This table covers 17 point defects in crystals that contain tungsten. The columns give outward shift of the neighbours, density of states near the Fermi level, maximum shift of a host atom and defect formation energy, calculated with r2SCAN using the unnamed code.

| crystal | crystal structure | defect | mean outward shift of neighbours (Å) | DOS within 0.4 eV of the Fermi level (states/eV per atom) | max. shift of a host atom (Å) | defect formation energy (eV) |
|---|---|---|---|---|---|---|
| HfTi2WO8 | Cmm2 | Ti vacancy (site 1 of 2), cell of 23 atoms | 0.18 | 0.00 | 0.35 | 4.80 |
| WSiGe2O8 | Cmm2 | O vacancy (site 3 of 4), cell of 23 atoms | 0.03 | 0.21 | 0.63 | 4.99 |
| TaW2 | Fmmm | Ta-on-W antisite, cell of 36 atoms | 0.01 | 0.50 | 0.02 | 0.25 |
| WMo8 | I4/mmm | W-on-Mo antisite (next to 8 Mo), cell of 27 atoms | 0.00 | 0.57 | 0.00 | 0.00 |
| TaWN2 | Pmm2 | Ta-on-W antisite, cell of 32 atoms | 0.00 | 0.35 | 0.02 | -2.34 |
| W3Si5Ge | Fmm2 | Si vacancy (next to 1 Ge, 4 Si and 5 W), cell of 26 atoms | 0.00 | 0.32 | 0.13 | 2.49 |
| WP2 | C2/m | P vacancy (6-fold site), cell of 35 atoms | -0.01 | 0.39 | 0.12 | 1.71 |
| TaWMo2N4 | P-6m2 | W-on-Mo antisite, cell of 32 atoms | -0.01 | 0.31 | 0.05 | 0.56 |
| NbW3 | P4/mmm | W vacancy (next to 8 W), cell of 31 atoms | -0.02 | 0.54 | 0.02 | 5.01 |
| WMo7N8 | Pmm2 | N vacancy (site 3 of 4), cell of 31 atoms | -0.02 | 0.38 | 0.06 | 1.52 |
| WMoB | P3m1 | B vacancy, cell of 26 atoms | -0.02 | 0.46 | 0.07 | 2.30 |
| Zr2WSi2 | P4/mbm | Si vacancy, cell of 29 atoms | -0.03 | 0.42 | 0.09 | 3.62 |
| Al10WMo | P312 | Al vacancy (site 4 of 5), cell of 35 atoms | -0.03 | 0.26 | 0.12 | 2.07 |
| WMoC | I-4m2 | W vacancy, cell of 29 atoms | -0.04 | 0.45 | 0.15 | 3.17 |
| TaWSi4 | C2/m | W vacancy, cell of 35 atoms | -0.04 | 0.28 | 0.10 | 4.09 |
| TaW2Si6 | C2/m | W vacancy, cell of 26 atoms | -0.06 | 0.24 | 0.11 | 3.82 |
| TiWSi3C5 | P3m1 | C vacancy (next to 3 Si and 1 W), cell of 39 atoms | -0.13 | 0.26 | 0.37 | 1.81 |

As a tendency, a larger maximum shift of a host atom goes with a lower density of states near the Fermi level. The tendency does not hold for the W vacancy in WMoC and the W-on-Mo antisite in TaWMo2N4. The W vacancy in WMoC has a larger maximum shift of a host atom (0.15 Å vs. 0.05 Å). Its density of states near the Fermi level is nonetheless higher (0.45 states/eV per atom vs. 0.31 states/eV per atom). For the density of states near the Fermi level, the Ti vacancy in HfTi2WO8 marks the low end of the table and the W-on-Mo antisite in WMo8 the high end.

All defects are treated as neutral. The energies refer to exchange of atoms with the pure elements.